Below are the volume per atom and density of states near the Fermi level of 15 crystals of four elements. The values are results of PBEsol calculations carried out with VASP.

| crystal | volume per atom (Å³) | DOS within 0.2 eV of the Fermi level (states/eV per atom) |
|---|---|---|
| SrGe2PbO6 (P4/mmm) | 11.2 | 0.01 |
| Cs2InAgCl6 (P4/mmm) | 28.5 | 0.11 |
| SrCaPI (P4/mmm) | 30.0 | 0.14 |
| Pt3RuSi2Ge2 (Pm) | 15.1 | 0.22 |
| Th2AsPTe2 (P-4m2) | 26.0 | 0.27 |
| ZrHgSeO2 (P4/mmm) | 18.4 | 0.31 |
| TiVSi3Ge (C2) | 13.5 | 0.34 |
| Al4Ni2RhIr (Pmm2) | 12.6 | 0.40 |
| TiNbCrN3 (P3m1) | 9.4 | 0.40 |
| Sr2MgReO6 (I4/m) | 12.2 | 0.42 |
| Ti2PdIrSi4 (Pm) | 14.2 | 0.45 |
| LiNi3Cu3Sn (Amm2) | 12.1 | 0.49 |
| TiFeNi3Pd3 (P-4m2) | 12.7 | 0.50 |
| BaFe2SbP (I4mm) | 19.9 | 0.69 |
| ZnCrFeHg (P4mm) | 14.7 | 0.84 |

With 30.0 Å³, SrCaPI has the largest volume per atom in the table, while TiNbCrN3 has the smallest, 9.4 Å³. Comparing the density of states near the Fermi level with the volume per atom for these crystals gives no clear relation. For the 3 crystals that contain phosphorus, the mean volume per atom is 25.3 Å³. The rest have a mean of 14.5 Å³. Whether all of these crystals can actually be made is not shown by such calculations. Several exist only on paper.